The following table collects the Young's modulus and band gap for 7 crystals that contain sulfur. Every entry comes from a calculation with PBE in VASP 6.6.1.

| crystal | Young's modulus (GPa) | band gap (eV) |
|---|---|---|
| Be2TeS (P-4m2) | 121 | 1.6 |
| Zn2CdHgS4 (P-42m) | 62 | 0.9 |
| RbLiSO4 (P6_3) | 47 | 5.3 |
| Al2SeS (Pmn2_1) | 46 | 1.8 |
| NaLi4Ag3S4 (P-43m) | 45 | 1.1 |
| Li2CuS2 (P-4m2) | 42 | 0.0 |
| Rb2S (antifluorite) | 20 | 2.0 |

Reading down the band gap column, RbLiSO4 has the largest value at 5.3 eV, and Li2CuS2 has the smallest at 0.0 eV. There is no obvious tendency linking Young's modulus and band gap among these crystals.